**Crystals that contain oxygen: minimum direct gap and mean nearest-neighbour distance**

Below, 10 crystals that contain oxygen are listed together with their minimum direct gap and mean nearest-neighbour distance. All values were obtained from calculations with rSCAN in GPAW.

```
crystal,structure,minimum direct gap (eV),mean nearest-neighbour distance (Å)
BaZrO3,cubic perovskite,3.942,2.2725
BaSnO3,cubic perovskite,2.100,2.2341
SnO2,fluorite,2.396,2.1878
ZnO,rock salt,3.054,2.1319
ZrO2,P4_2/nmc,4.751,2.0606
KNbO3,R3m,4.001,2.0438
ZnCdO2,P3m1,0.404,2.0122
Cd4SiSnO8,F-43m,1.227,1.9391
TaAlO4,P-4m2,3.513,1.9016
AgNO3,R3m,2.736,1.5274
```

Among the crystals listed, BaZrO3 has the largest mean nearest-neighbour distance, at 2.2725 Å, and AgNO3 the smallest, at 1.5274 Å. No consistent connection is found here between mean nearest-neighbour distance and minimum direct gap.